Here we compare 16 crystals of space group P3m1 by their elastic constant C44 and formation energy. All values come from calculations with PBE in the unnamed plane-wave code.

| crystal | C44 (GPa) | formation energy (eV/atom) |
|---|---|---|
| NbMo3C2N2 | 231 | -0.3774 |
| InB3N4 | 126 | -0.2043 |
| Al3NiPt | 82 | -0.7933 |
| YScInN3 | 78 | -1.0477 |
| MoSiC2 | 77 | 0.2472 |
| TaSiC2 | 66 | -0.0597 |
| Ga2CO | 61 | -0.4573 |
| MgBe3O4 | 49 | -2.5525 |
| ScInN2 | 47 | -0.7539 |
| TiAlCu | 40 | -0.0730 |
| AlGaIn2P4 | 31 | -0.3475 |
| Al2InSbP2 | 29 | -0.3212 |
| Al3GaIn2As6 | 27 | -0.3481 |
| Hg3TeS2 | 11 | -0.1225 |
| Si2SnPb5 | 11 | 0.3240 |
| CsInWMoO8 | 11 | -2.0603 |

Across the table, the formation energy and the elastic constant C44 vary without any evident connection.